This table reports calculated ionisation energy and band gap for 7 films that contain oxygen. All values come from N12-SX calculations performed in VASP. The calculations were performed on structures that had been relaxed with HSE06 beforehand.

```
crystal          crystal structure    film  ionisation energy (eV)  band gap (eV)
RbReO4(001)                 I4_1/a  13.0 Å                    8.71            6.0
LaTaO4(110)                 Cmc2_1  11.4 Å                    6.61            5.5
Sc6TeO12(10-11)                R-3  11.8 Å                    7.15            4.8
MgVO3(110)                    Cmcm  14.0 Å                    5.45            3.3
AlCuO2(10-10)             P6_3/mmc   4.9 Å                    5.15            2.8
LaZnPO(100)                 P4/nmm  10.0 Å                    4.06            1.7
Mg4VO5(001)                   I4/m   8.5 Å                    2.52            1.3
```

RbReO4(001) shows the highest ionisation energy in the set, 8.71 eV, while the lowest ionisation energy, 2.52 eV, is found for Mg4VO5(001). The data suggest a general tendency: where the ionisation energy is higher, the band gap is usually larger too. One departure from the trend concerns Sc6TeO12(10-11) and LaTaO4(110). With 7.15 eV against 6.61 eV, Sc6TeO12(10-11) has the higher ionisation energy, but its band gap (4.8 eV) is smaller than that of LaTaO4(110) (5.5 eV).